**Density of states near the Fermi level, distance to the site's neighbours, substitution energy and change in volume per atom calculated for niobium-doped crystals that contain nitrogen**

Calculations with r2SCAN, run in VASP, gave the density of states near the Fermi level, distance to the site's neighbours, substitution energy and change in volume per atom of 11 niobium-doped crystals that contain nitrogen, which are listed in the table.

| crystal | crystal structure | defect | DOS within 0.4 eV of the Fermi level (states/eV per atom) | mean distance to neighbours (Å) | substitution energy (eV) | change in volume (%) |
|---|---|---|---|---|---|---|
| TiMoN2 | P6_3/mmc | Nb-doped, cell of 32 atoms | 0.42 | 2.1668 | -1.651 | 0.6 |
| WMo3N4 | P-3m1 | Nb-doped, cell of 32 atoms | 0.38 | 2.2372 | -2.158 | 0.3 |
| Zr3HfN4 | Pm-3m | Nb-doped, cell of 32 atoms | 0.29 | 2.3457 | 1.375 | -0.3 |
| Hf3TiN4 | Pmmm | Nb-doped, cell of 32 atoms | 0.32 | 2.2648 | 1.387 | -0.4 |
| HfWCN | P3m1 | Nb-doped, cell of 36 atoms | 0.35 | 2.3055 | 0.088 | -0.4 |
| HfTiN2 | P4/mmm | Nb-doped, cell of 32 atoms | 0.39 | 2.2214 | 1.407 | -0.4 |
| Hf4C3N | Pm-3m | Nb-doped, cell of 32 atoms | 0.19 | 2.2731 | 0.918 | -0.7 |
| ZrN | NiAs type | Nb-doped, cell of 36 atoms | 0.27 | 2.2562 | 1.359 | -0.7 |
| HfTi2CN2 | P3m1 | Nb-doped, cell of 24 atoms | 0.36 | 2.2275 | 1.154 | -0.8 |
| Zr2CN | R-3m | Nb-doped, cell of 28 atoms | 0.25 | 2.2938 | 1.230 | -1.0 |
| Zr5TiN6 | Pmmm | Nb-doped, cell of 24 atoms | 0.36 | 2.2540 | 1.538 | -1.1 |

In this set, the distance to the site's neighbours was largest for Nb-doped Zr3HfN4, with 2.3457 Å, and smallest for Nb-doped TiMoN2, with 2.1668 Å. Across the table, the density of states near the Fermi level was generally lower for crystals whose distance to the site's neighbours was larger. Comparing Nb-doped Zr3HfN4 with Nb-doped Hf4C3N went against the tendency: the distance to the site's neighbours of Nb-doped Zr3HfN4 was larger (2.3457 Å against 2.2731 Å), yet its density of states near the Fermi level was higher (0.29 states/eV per atom against 0.19 states/eV per atom). We compared the 5 crystals that contain titanium with the rest: their mean distance to the site's neighbours was 2.2269 Å, compared with 2.2853 Å for the others.

We considered neutral defects only, and their energies assumed that atoms were exchanged with the pure elements.